## Table of density of states near the Fermi level, mean nearest-neighbour distance and work function for films with (110) faces

For 8 films with (110) faces we calculated density of states near the Fermi level, mean nearest-neighbour distance and work function with PBEsol, using the unnamed plane-wave code, and collected the results in the table.

| crystal | crystal structure | film | DOS within 0.2 eV of the Fermi level (states/eV per atom) | mean nearest-neighbour distance (Å) | work function (eV) |
|---|---|---|---|---|---|
| Ag8Au(110) | – | 12 Å, Ag at the surface | 0.309 | 2.845 | 4.4 |
| LiGaAu(110) | half-Heusler | 10.6 Å | 0.442 | 2.548 | 3.5 |
| Li(110) | – | 10 Å, Li at the surface | 0.514 | 2.900 | 3.3 |
| MnNi2Sn(110) | Heusler | 4.2 Å | 0.722 | 2.477 | 4.4 |
| Zn4CoNiPt2(110) | – | 9 Å, Co at the surface | 0.745 | 2.517 | 5.0 |
| Ti2TaBi(110) | – | 12 Å, Bi at the surface | 0.872 | 2.777 | 4.2 |
| FeCo2Ni3(110) | P4mm | 6.9 Å | 1.238 | 2.388 | 4.8 |
| BaSrCa8(110) | P4/m | 18.6 Å | 1.369 | 3.841 | 2.8 |

In most pairs, the crystal with the larger work function has the smaller mean nearest-neighbour distance. Compare Ag8Au(110) with LiGaAu(110). With 4.4 eV, Ag8Au(110) has a larger work function than LiGaAu(110) (3.5 eV), and still its mean nearest-neighbour distance of 2.845 Å is larger than that of LiGaAu(110), which is 2.548 Å. For the work function, the two ends of the table are BaSrCa8(110) at 2.8 eV and Zn4CoNiPt2(110) at 5.0 eV. Averaged over the 3 crystals that contain nickel, the work function is 4.7 eV, against 3.6 eV for the rest.